### Band gap and mean nearest-neighbour distance in crystals of space group P2/c, computed values

Each row is one of 13 crystals of space group P2/c. The columns give the band gap and mean nearest-neighbour distance. These are calculated values (r2SCAN, VASP 6.6.1).

```
crystal,band gap (eV),mean nearest-neighbour distance (Å)
AgAuSn8,0.00,2.9002
GeSn,0.00,2.7422
AgAuTe4,0.00,2.7103
Ti2Si3Ge,0.00,2.5536
TiTaSi4,0.00,2.5334
CsKPtC2,1.22,2.1461
Hf2N2O,2.47,2.0780
NbInO4,3.75,1.9555
NbGaO4,3.57,1.9199
NbAlO4,3.68,1.8901
TaVBi2O8,2.89,1.8801
SiGeO4,4.20,1.7837
Hf2SiGeO8,5.58,1.7511
```

As a rule, a larger band gap comes with a smaller mean nearest-neighbour distance. There may be exceptions. Take NbInO4 and TaVBi2O8. The band gap of NbInO4 is larger (3.75 eV vs. 2.89 eV), but its mean nearest-neighbour distance is larger (1.9555 Å vs. 1.8801 Å). This goes against the trend. Going down a group gives this series: NbAlO4 3.68 eV, NbGaO4 3.57 eV, NbInO4 3.75 eV. The band gap shows no steady rise or fall.